# Computed maximum atomic spin moments of crystals that contain oxygen

Using RPBE+U within VASP 6.6.1, we calculated the maximum atomic spin moments of 13 crystals that contain oxygen. The results are collected in the table. All calculations were performed on structures previously relaxed at the PBEsol level. The mean atomic mass requires no calculation and is obtained from the chemical formula.

| crystal | max. spin moment of an atom (μB) | mean atomic mass (u) |
|---|---|---|
| ZrTiTa2O8 (Pmm2) | 0.9 | 52.42 |
| Ba2FeHgO4 (P4/mmm) | 3.7 | 74.39 |
| ZrTiNb2O8 (Pmm2) | 0.8 | 37.74 |
| Na2NbMn3O8 (R-3m) | 3.9 | 30.84 |
| HfVO4 (I-4m2) | 1.2 | 48.90 |
| Na2VMn3O8 (R-3m) | 3.5 | 27.84 |
| VBO3 (R-3c) | 1.9 | 21.95 |
| Ba2CoHgO4 (P4/mmm) | 2.5 | 74.77 |
| Na2TaMn3O8 (R-3m) | 3.9 | 37.12 |
| CrSnO3 (R3c) | 2.8 | 43.74 |
| MnSnO3 (R3c) | 4.6 | 44.33 |
| TiBO3 (R-3c) | 0.9 | 21.33 |
| Ba2MnHgO4 (P4/mmm) | 3.1 | 74.27 |

The maximum atomic spin moment ranges from 0.8 μB for ZrTiNb2O8 to 4.6 μB for MnSnO3. The maximum atomic spin moment and the mean atomic mass do not appear to be correlated in any systematic way for these crystals. The mean maximum atomic spin moment is 0.9 μB for the 3 crystals that contain titanium and 3.1 μB for all others.